For 8 crystals of three elements, the Fermi velocity and density of states near the Fermi level were calculated with LDA (VWN), using FLEUR MaX-R8.1. The results are gathered in the table below. The crystal structures were relaxed beforehand with rev-vdW-DF2, a different method from the one used for these values. The mean atomic mass in the table is not a result of the calculations. It follows directly from the formula.

| crystal | mean Fermi velocity (×10⁵ m/s) | mean atomic mass (u) | DOS within 0.2 eV of the Fermi level (states/eV per atom) |
|---|---|---|---|
| Al2PN (P-3m1) | 9.7 | 25 | 0.30 |
| Ga2PN (P-3m1) | 8.9 | 46 | 0.34 |
| SnTeSe (P3m1) | 7.4 | 108 | 0.56 |
| ZnSnTe2 (P4mm) | 6.0 | 110 | 0.41 |
| BaSiN2 (P-6m2) | 5.7 | 48 | 0.43 |
| PtTeSe (P3m1) | 5.2 | 134 | 0.35 |
| NiPtS2 (R3m) | 4.8 | 79 | 0.59 |
| SiPbN2 (P-6m2) | 4.4 | 66 | 0.61 |

- Among the crystals in the table, SiPbN2 has the highest density of states near the Fermi level (0.61 states/eV per atom), and Al2PN has the lowest density of states near the Fermi level (0.30 states/eV per atom).
- Crystals with a higher density of states near the Fermi level tend to have a lower Fermi velocity.
- SnTeSe and PtTeSe are one example that goes against this tendency. SnTeSe has the higher density of states near the Fermi level (0.56 states/eV per atom against 0.35 states/eV per atom), but its Fermi velocity is higher: 7.4 ×10⁵ m/s against 5.2 ×10⁵ m/s.